## On the formation energy and maximum zone-centre phonon frequency without LO shift of crystals of space group P6/mmm

Calculations with LDA in VASP were made for 9 crystals of space group P6/mmm, and the formation energy and maximum zone-centre phonon frequency without LO shift obtained from them are listed below.

| crystal | formation energy (eV/atom) | max. phonon at Γ, no LO shift (cm⁻¹) |
|---|---|---|
| BaLi5 | 0.0281 | 339.81 |
| TaCu2 | 0.0175 | 265.28 |
| RbC8 | −0.0569 | 1406.46 |
| In2Ni3Au | −0.0613 | 257.41 |
| Cs2Zn3N2O | −0.1042 | 918.62 |
| TiCu2 | −0.1357 | 254.15 |
| MgB2 | −0.1578 | 707.80 |
| BaAu5 | −0.4492 | 176.67 |
| MgTiB4 | −0.6253 | 907.31 |

Of all the crystals listed, BaLi5 had the highest formation energy and MgTiB4 the lowest. Between the maximum zone-centre phonon frequency without LO shift and the formation energy, no clear relation could be made out for these crystals. A similar maximum zone-centre phonon frequency without LO shift did not mean a similar formation energy. The crystals Cs2Zn3N2O and MgTiB4 had a maximum zone-centre phonon frequency without LO shift of 918.62 cm⁻¹ and 907.31 cm⁻¹, but a formation energy of −0.1042 eV/atom and −0.6253 eV/atom.